None of the values in this table are measured. The longitudinal speed of sound and elastic constant C33 of these 17 crystals that contain copper come from PET-OMat-S calculations carried out in UPET.

```
crystal,structure,longitudinal speed of sound (km/s),C33 (GPa)
In2Cu2Bi,P3m1,2.90,73
InCuTe2,R-3m,3.39,84
MgCu2GeTe4,I-4,3.65,61
HfCu3,P6_3/mmc,3.96,198
CoCuAg2,R3m,4.16,180
Cu2AuAsS4,P-42m,4.19,83
Ta2CoCu,P4/mmm,4.20,256
Cu4W,I4/m,4.33,227
CuPtIr,P3m1,4.53,343
Hf2CoCuGe2,R3m,4.76,232
CoCu3,P6_3/mmc,5.03,266
Al2NiCu5,R-3m,5.03,282
Al5Cu5Ru2,R3,5.33,256
Al2Ni2Cu3,R3m,5.38,267
Nb3AlCu2,P4/mmm,5.40,199
Ni2CuRu,P-6m2,5.53,313
Mn2NiCu,R3m,5.74,337
```

On the whole, longitudinal speed of sound and elastic constant C33 move in the same direction here. Crystals with a higher longitudinal speed of sound mostly show a higher elastic constant C33. Nb3AlCu2 and CuPtIr run against this: Nb3AlCu2 has the higher longitudinal speed of sound (5.40 km/s against 4.53 km/s), yet its elastic constant C33 is lower (199 GPa against 343 GPa). The longitudinal speed of sound hardly differs between Cu2AuAsS4 (4.19 km/s) and Ta2CoCu (4.20 km/s). The elastic constant C33, on the other hand, does: 83 GPa against 256 GPa. It helps to group the crystals. Those that contain nickel, 4 in all, have a mean longitudinal speed of sound of 5.42 km/s, while the others come to 4.29 km/s. Of all the crystals listed, Mn2NiCu has the highest longitudinal speed of sound (5.74 km/s) and In2Cu2Bi the lowest (2.90 km/s). Calculations of this kind do not show whether all of these crystals can be made. Some of them exist only on paper.